In the following table, 7 crystals of space group Pm are compared by their minimum optical phonon frequency, bulk modulus and Debye temperature, as calculated with MACE-MPA-0 in MACE.

```
crystal      min. optical phonon at Γ (cm⁻¹)  bulk modulus (GPa)  elastic Debye temperature (K)
Ti4Ni3PtSi4                           107.17               167.6                            501
Ni6IrRuSi8                             83.30               167.5                            459
TaNbV2O10                              53.84               113.3                            450
MgZn5Se3S3                             51.79                58.8                            293
ZnCdSn2O4                              49.09                52.8                            209
PdPt3SiGe3                             41.01               143.6                            264
Hg8Te3Se2S3                            18.13                39.5                            143
```

A higher Debye temperature tends to go with a higher bulk modulus, although the relation is not strict. Against this tendency, the bulk modulus of TaNbV2O10 is lower than that of PdPt3SiGe3, 113.3 GPa as opposed to 143.6 GPa, even though TaNbV2O10 has the higher Debye temperature of the two (450 K as opposed to 264 K). A similar Debye temperature, 459 K for Ni6IrRuSi8 and 450 K for TaNbV2O10, does not imply a similar bulk modulus here, since the values are 167.5 GPa and 113.3 GPa. Calculations of this kind do not show whether all of these crystals can be made, and some of them exist only on paper.